**Crystals that contain cadmium, calculated effective hole mass, volume per atom and minimum optical phonon frequency**

Below are effective hole mass, volume per atom and minimum optical phonon frequency of 8 crystals that contain cadmium, all computed with LDA in SIESTA.

```
crystal	structure	hole mass (mₑ)	volume per atom (Å³)	min. optical phonon at Γ (cm⁻¹)
Cd3Te2Se	Imm2	0.128	31.16	34
CdSn5O6	Cm	1.056	16.65	58
ZnCdTe2	P-4m2	0.156	30.64	38
Mg2Cd2TeSe3	P3m1	0.390	28.45	28
CdSnO3	R-3	2.449	12.71	114
Zn3CdO4	P-43m	0.283	12.38	96
CdZnS2	P3m1	0.435	21.44	52
ZnCd2SeS2	P3m1	0.265	23.39	35
```

By and large, the crystals with the higher minimum optical phonon frequency are those with the smaller volume per atom. Against this tendency, the minimum optical phonon frequency of Cd3Te2Se exceeds that of Mg2Cd2TeSe3 (34 cm⁻¹ against 28 cm⁻¹), while its volume per atom is larger: 31.16 Å³ against 28.45 Å³.

Of all entries, CdSnO3 has the highest minimum optical phonon frequency (114 cm⁻¹) and Mg2Cd2TeSe3 the lowest (28 cm⁻¹). The 3 entries that contain oxygen average 89 cm⁻¹ in minimum optical phonon frequency, against 37 cm⁻¹ for all other entries.